# Density of states near the Fermi level and work function computed for films with (110) faces

We used VASP with r2SCAN to calculate the density of states near the Fermi level and work function of 16 films with (110) faces, and the table summarizes what came out. The crystal structures had been relaxed beforehand with PBEsol.

| crystal | crystal structure | film | DOS within 0.2 eV of the Fermi level (states/eV per atom) | work function (eV) |
|---|---|---|---|---|
| CdSnSe2(110) | P4/mmm | 11.6 Å | 0.16 | 4.224 |
| Fe5Ru2Si7(110) | – | 14 Å, Ru at the surface | 0.21 | 4.913 |
| AlIr(110) | CsCl type | 16.9 Å | 0.22 | 5.059 |
| LaC2(110) | I4/mmm | 5.5 Å | 0.28 | 2.088 |
| Li2InAg(110) | F-43m | 4.6 Å | 0.44 | 3.449 |
| FeRh(110) | CsCl type | 12.6 Å | 0.60 | 4.822 |
| Al4CoPtRu2(110) | P4/mmm | 4.2 Å | 0.63 | 4.795 |
| TiW6(110) | C2/m | 13.0 Å | 0.67 | 4.538 |
| FeNi(110) | – | 9 Å, Fe at the surface | 0.73 | 4.606 |
| Co2NiPd(110) | Pmmm | 6.2 Å | 0.82 | 4.887 |
| VNi2(110) | Immm | 10.2 Å | 0.86 | 4.948 |
| TaAlRu2(110) | P4/mmm | 4.4 Å | 0.87 | 4.670 |
| MnCo(110) | CsCl type | 7.9 Å | 0.89 | 4.537 |
| CaLaCd2(110) | Heusler | 8.1 Å | 0.93 | 3.274 |
| TaAlCo2(110) | P4/mmm | 7.9 Å | 0.95 | 4.592 |
| Ti2CuAu(110) | P4mm | 4.5 Å | 1.02 | 4.348 |

At one end of the range sits Ti2CuAu(110), whose density of states near the Fermi level is 1.02 states/eV per atom, and at the other end sits CdSnSe2(110), with 0.16 states/eV per atom. Within this table, the density of states near the Fermi level and the work function show no clear relation to each other.